### Computed minimum direct gaps of crystals that contain caesium

Here we turn to 7 crystals that contain caesium. Their minimum direct gaps, as listed in the table, come from calculations with r2SCAN+rVV10 performed in VASP. The crystal structures had been relaxed beforehand with r2SCAN. The mean atomic mass is not a calculated result. It follows directly from the chemical formula.

```
crystal     structure  mean atomic mass (u)  minimum direct gap (eV)
CsGeI3           Pnma                   117                    2.565
CsSnI2Br       P4/mmm                   117                    0.434
CsNiI3       P6_3/mmc                   114                    1.502
CsLuS2           R-3m                    93                    3.090
Cs2NaBiCl6      Fm-3m                    71                    4.347
Cs2GeCl6        Fm-3m                    61                    2.619
CsN3           P4/mmm                    44                    4.198
```

Broadly speaking, minimum direct gap and mean atomic mass move in opposite directions: the crystals whose minimum direct gap is larger mostly show a lower mean atomic mass. A comparison of CsGeI3 with CsNiI3 runs the other way. With 2.565 eV against 1.502 eV, the minimum direct gap of CsGeI3 is larger, while its mean atomic mass, 117 u against 114 u, is higher. Splitting the table, one finds a mean minimum direct gap of 1.500 eV among the 3 crystals that contain iodine and of 3.564 eV among the others. The minimum direct gap ranges from 0.434 eV for CsSnI2Br to 4.347 eV for Cs2NaBiCl6.